For 15 crystals of three elements, the mean nearest-neighbour distance and formation energy were calculated with PBE using SIESTA. The results are given in the table. The column of mean atomic masses follows from the formulas and requires no calculation of the crystals.

| crystal | mean nearest-neighbour distance (Å) | mean atomic mass (u) | formation energy (eV/atom) |
|---|---|---|---|
| Na3GaO3 (C2/m) | 2.0564 | 26.7 | −1.63 |
| Na3S2O (P3) | 2.1140 | 24.8 | −1.08 |
| ZnCoO2 (R-3m) | 2.1409 | 39.1 | −1.03 |
| InWO3 (cubic perovskite) | 2.1725 | 69.3 | −1.62 |
| NiRuSi4 (R-3m) | 2.3836 | 45.4 | −0.30 |
| Al3Co2Cu (C2/m) | 2.4879 | 43.7 | −0.21 |
| HfTiNi6 (P-6m2) | 2.5144 | 72.3 | −0.48 |
| Ga2Pd3Sb2 (C2/m) | 2.5786 | 100.3 | −0.37 |
| LaRu3Si2 (P6/mmm) | 2.5905 | 83.0 | −0.61 |
| Ti4Cu3Ag (Amm2) | 2.6340 | 61.2 | −0.09 |
| AlGa3Sb4 (R3m) | 2.7048 | 90.4 | −0.17 |
| TiAl8Ag3 (C222) | 2.7419 | 48.9 | 0.07 |
| Hf2NiRu (P4/mmm) | 2.7813 | 129.2 | −0.58 |
| TaNbW2 (C2/m) | 2.7814 | 160.4 | −0.06 |
| HgPb2Se3 (P-3m1) | 2.9417 | 142.0 | −0.23 |

For most pairs of crystals in the table, the one with the larger mean nearest-neighbour distance also has the higher mean atomic mass. TiAl8Ag3 and Ga2Pd3Sb2 do not follow this trend. TiAl8Ag3 has the larger mean nearest-neighbour distance (2.7419 Å against 2.5786 Å), but its mean atomic mass is lower (48.9 u against 100.3 u). Of the crystals in the table, HgPb2Se3 has the largest mean nearest-neighbour distance (2.9417 Å) and Na3GaO3 the smallest mean nearest-neighbour distance (2.0564 Å).